# Point defects in crystals that contain tungsten and their defect formation energy and maximum shift of a host atom

For each of 18 point defects in crystals that contain tungsten, the defect formation energy and maximum shift of a host atom were calculated using PET-MAD-S 1.6 as implemented in UPET 0.3.1, and the results are collected in the following table.

| crystal | crystal structure | defect | defect formation energy (eV) | max. shift of a host atom (Å) |
|---|---|---|---|---|
| ZrWN2 | P-6m2 | N vacancy (next to 3 W and 2 Zr), cell of 31 atoms | 1.57 | 0.438 |
| WSi2 | I4/mmm | H interstitial, cell of 28 atoms | 1.55 | 0.166 |
| VW4Si7Ge3 | Cm | Si vacancy (site 3 of 7), cell of 29 atoms | 1.84 | 0.159 |
| Ta8W | I4/mmm | Ta vacancy (8-fold site), cell of 26 atoms | 2.64 | 0.127 |
| CrWB8 | C2/m | B vacancy (site 1 of 4), cell of 29 atoms | 2.25 | 0.117 |
| HfWN2 | P-6 | W vacancy (6-fold site), cell of 35 atoms | 1.60 | 0.107 |
| Ti3W3Sb2 | R32 | W vacancy, cell of 31 atoms | 1.49 | 0.097 |
| TaW3 | Fm-3m | W vacancy (next to 4 Ta and 4 W), cell of 31 atoms | 2.73 | 0.092 |
| WB2 | P6_3/mmc | W vacancy, cell of 47 atoms | 0.77 | 0.086 |
| Ti3Al8W | Amm2 | Al-on-Ti antisite (site 3 of 3), cell of 36 atoms | 1.48 | 0.085 |
| WP | I4_1md | W vacancy, cell of 35 atoms | 0.16 | 0.082 |
| TaW3N4 | Amm2 | N vacancy (next to 1 Ta and 5 W), cell of 23 atoms | 0.87 | 0.068 |
| TaW | CsCl type | W vacancy, cell of 31 atoms | 2.56 | 0.050 |
| W2Mo3 | C2/m | Mo vacancy (site 1 of 2), cell of 24 atoms | 3.10 | 0.041 |
| W6Mo | C2/m | W vacancy (next to 1 Mo and 7 W), cell of 27 atoms | 3.25 | 0.034 |
| TiAl4W | Amm2 | W-on-Ti antisite, cell of 36 atoms | 1.55 | 0.029 |
| NbW2Mo | C2/m | Nb-on-Mo antisite, cell of 32 atoms | -0.04 | 0.023 |
| Nb2W2Mo | I4/mmm | W-on-Mo antisite, cell of 25 atoms | 0.21 | 0.016 |

No clear relation between the maximum shift of a host atom and the defect formation energy is apparent in this table. The defect formation energy ranges from -0.04 eV for the Nb-on-Mo antisite in NbW2Mo to 3.25 eV for the W vacancy in W6Mo. The defect energies correspond to neutral defects, referenced to the pure elements for any atoms added or removed.